For this exercise we take 12 crystals of three elements and tabulate their maximum atomic spin moments, values that were calculated with r2SCAN using VASP. Before these calculations, the structures were relaxed with PBE+U, a different method. Unlike the other columns, the mean atomic mass needs no calculation of this kind, since it follows from the formula.

| crystal | structure | max. spin moment of an atom (μB) | mean atomic mass (u) |
|---|---|---|---|
| V3NO7 | R3m | 1.9 | 25 |
| Li4Fe3O6 | P1 | 4.0 | 22 |
| Co2OF3 | Imma | 3.0 | 32 |
| V2Cu3O8 | P-1 | 0.6 | 32 |
| KCr11O17 | R3m | 3.4 | 30 |
| Y3VO7 | C222_1 | 0.0 | 39 |
| InCoF5 | Cmcm | 2.8 | 38 |
| Cr2Re2O9 | Fdd2 | 2.8 | 48 |
| V3SbO6 | R3 | 2.4 | 37 |
| Ta2Co4O9 | P-3c1 | 2.7 | 49 |
| LiCoO2 | Fd-3m | 0.0 | 24 |
| Fe2MoO4 | Imma | 3.8 | 39 |

Among the crystals, 4 contain vanadium. Their mean maximum atomic spin moment is 1.2 μB, against 2.8 μB for the others. Sorting the crystals by mean atomic mass leaves the maximum atomic spin moment scattered, so within this table the two are not clearly related.